### Survey of maximum gap near the Fermi level, outward shift of the neighbours and defect formation energy in point defects in crystals that contain germanium

This table brings together the maximum gap near the Fermi level, outward shift of the neighbours and defect formation energy of 14 point defects in crystals that contain germanium. The numbers come from calculations with rev-vdW-DF2 in VASP.

```json
[
  {"crystal": "Ge2As2Te5", "crystal structure": "P-3m1", "defect": "Ge-on-As antisite, cell of 36 atoms", "max. gap near the Fermi level (eV)": 0.2, "mean outward shift of neighbours (Å)": 0.0, "defect formation energy (eV)": -0.282},
  {"crystal": "GeBi2Sb2Te7", "crystal structure": "P3m1", "defect": "Bi-on-Sb antisite (site 1 of 2), cell of 36 atoms", "max. gap near the Fermi level (eV)": 0.3, "mean outward shift of neighbours (Å)": 0.1, "defect formation energy (eV)": -0.244},
  {"crystal": "GeSb2Te4", "crystal structure": "R3m", "defect": "Ge-on-Sb antisite (site 1 of 2), cell of 28 atoms", "max. gap near the Fermi level (eV)": 0.2, "mean outward shift of neighbours (Å)": -0.1, "defect formation energy (eV)": 0.021},
  {"crystal": "Ge2Sb2Te5", "crystal structure": "P-3m1", "defect": "Sb-on-Te antisite (next to 3 Sb), cell of 36 atoms", "max. gap near the Fermi level (eV)": 0.2, "mean outward shift of neighbours (Å)": -0.2, "defect formation energy (eV)": 0.250},
  {"crystal": "Ge2SbAsTe5", "crystal structure": "P3m1", "defect": "Ge vacancy (site 2 of 2), cell of 35 atoms", "max. gap near the Fermi level (eV)": 0.4, "mean outward shift of neighbours (Å)": 0.0, "defect formation energy (eV)": 0.415},
  {"crystal": "GeSb2S4", "crystal structure": "–", "defect": "S-on-Sb antisite (site 2 of 2), sheet, cell of 28 atoms", "max. gap near the Fermi level (eV)": 0.7, "mean outward shift of neighbours (Å)": 0.1, "defect formation energy (eV)": 0.853},
  {"crystal": "GeSb2Se4", "crystal structure": "R3m", "defect": "Sb vacancy (site 2 of 2), cell of 27 atoms", "max. gap near the Fermi level (eV)": 0.3, "mean outward shift of neighbours (Å)": 0.0, "defect formation energy (eV)": 1.059},
  {"crystal": "GeSb2Te2Se2", "crystal structure": "R3m", "defect": "Sb vacancy (site 2 of 2), cell of 27 atoms", "max. gap near the Fermi level (eV)": 0.5, "mean outward shift of neighbours (Å)": 0.0, "defect formation energy (eV)": 1.296},
  {"crystal": "GeBiSb3Te7", "crystal structure": "P3m1", "defect": "Sb vacancy (site 3 of 3), cell of 35 atoms", "max. gap near the Fermi level (eV)": 0.4, "mean outward shift of neighbours (Å)": 0.0, "defect formation energy (eV)": 1.629},
  {"crystal": "GeBiSbSe4", "crystal structure": "R3m", "defect": "Se vacancy (next to 3 Sb), cell of 27 atoms", "max. gap near the Fermi level (eV)": 0.4, "mean outward shift of neighbours (Å)": -0.1, "defect formation energy (eV)": 1.644},
  {"crystal": "GeSe", "crystal structure": "Pnma", "defect": "Se vacancy, cell of 31 atoms", "max. gap near the Fermi level (eV)": 0.6, "mean outward shift of neighbours (Å)": -0.4, "defect formation energy (eV)": 2.121},
  {"crystal": "Sc2Ge2Te5", "crystal structure": "P-3m1", "defect": "Te vacancy (next to 6 Ge), cell of 35 atoms", "max. gap near the Fermi level (eV)": 0.3, "mean outward shift of neighbours (Å)": -0.2, "defect formation energy (eV)": 2.396},
  {"crystal": "Ge3I4Br2", "crystal structure": "P-3m1", "defect": "I vacancy (site 2 of 2), cell of 35 atoms", "max. gap near the Fermi level (eV)": 1.0, "mean outward shift of neighbours (Å)": -0.2, "defect formation energy (eV)": 2.580},
  {"crystal": "ScGe2SbTe5", "crystal structure": "P3m1", "defect": "Te vacancy (next to 3 Sc), cell of 35 atoms", "max. gap near the Fermi level (eV)": 0.5, "mean outward shift of neighbours (Å)": 0.1, "defect formation energy (eV)": 3.240}
]
```

Among these crystals, the Te vacancy in ScGe2SbTe5 has the highest defect formation energy, at 3.240 eV, while the Ge-on-As antisite in Ge2As2Te5 has the lowest defect formation energy, at -0.282 eV. The defect formation energy and the maximum gap near the Fermi level follow each other fairly well. A higher defect formation energy usually means a larger maximum gap near the Fermi level. Compare the Te vacancy in Sc2Ge2Te5 with the S-on-Sb antisite in GeSb2S4: the defect formation energy is higher for the Te vacancy in Sc2Ge2Te5 (2.396 eV against 0.853 eV), while the maximum gap near the Fermi level is smaller (0.3 eV against 0.7 eV). We consider neutral defects only, with energies given for atoms exchanged with the pure elements.